This entry collects 8 films with (111) faces. For each one, the net spin moment per atom and density of states near the Fermi level were calculated with PBE, and the runs were done in VASP. The geometries used here come from an earlier relaxation with PBEsol, not with the method that produced the tabulated values.

| crystal | crystal structure | film | net moment per atom (μB) | DOS within 0.2 eV of the Fermi level (states/eV per atom) |
|---|---|---|---|---|
| Fe(111) | bcc | 12.1 Å | 2.3 | 1.185 |
| AlFe3(111) | Cu3Au type | 4.2 Å | 1.8 | 1.105 |
| MnPt3(111) | Cu3Au type | 4.5 Å | 1.2 | 1.093 |
| Fe2Ni3Pd3(111) | – | 8 Å, Pd at the surface | 1.1 | 0.778 |
| Mn3Ge(111) | Cu3Au type | 4.1 Å | 0.7 | 0.917 |
| FeRu(111) | – | 8 Å, Ru at the surface | 0.6 | 1.151 |
| CuRu3(111) | Cu3Au type | 8.6 Å | 0.3 | 1.502 |
| V2Ni3Si4(111) | – | 9 Å, V at the surface | 0.3 | 0.625 |

The highest density of states near the Fermi level in the table belongs to CuRu3(111), at 1.502 states/eV per atom. At the other end, V2Ni3Si4(111) has the lowest density of states near the Fermi level, at 0.625 states/eV per atom. In this table the net spin moment per atom and the density of states near the Fermi level show no clear relation to each other.